This table holds the density of states near the Fermi level and work function of 9 films with (110) faces, calculated with WC in Quantum ESPRESSO. I did not relax the structures with the method used for these numbers. They were relaxed with PBE first.

```
crystal       crystal structure                     film  DOS within 0.2 eV of the Fermi level (states/eV per atom)  work function (eV)
Mo(110)                       –   9 Å, Mo at the surface                                                      0.969                4.72
WMo6(110)                  C2/m                    8.7 Å                                                      0.941                4.41
Fe2CoPd(110)             P4/mmm                    7.8 Å                                                      0.855                4.74
MnFeNi2(110)               Pmmm                    8.3 Å                                                      0.722                4.69
LaPtGe(110)              I4_1md                    6.1 Å                                                      0.716                3.57
Ta2V3B5(110)                  –   8 Å, Ta at the surface                                                      0.608                4.40
LiMg2Ag(110)            Heusler                   11.8 Å                                                      0.486                3.90
TaC(110)                      –  10 Å, Ta at the surface                                                      0.378                4.04
HfTiCN(110)              P4/mmm                    6.7 Å                                                      0.314                3.16
```

I get the highest density of states near the Fermi level for Mo(110), at 0.969 states/eV per atom, and the lowest density of states near the Fermi level for HfTiCN(110), at 0.314 states/eV per atom. As a rule in this table, a higher density of states near the Fermi level goes together with a larger work function. LaPtGe(110) and TaC(110) go against this. LaPtGe(110) has the higher density of states near the Fermi level of the two, 0.716 states/eV per atom compared with 0.378 states/eV per atom, but its work function, 3.57 eV, is smaller than the 4.04 eV of TaC(110). Similar density of states near the Fermi level does not mean similar work function here: MnFeNi2(110) (0.722 states/eV per atom, 4.69 eV) and LaPtGe(110) (0.716 states/eV per atom, 3.57 eV).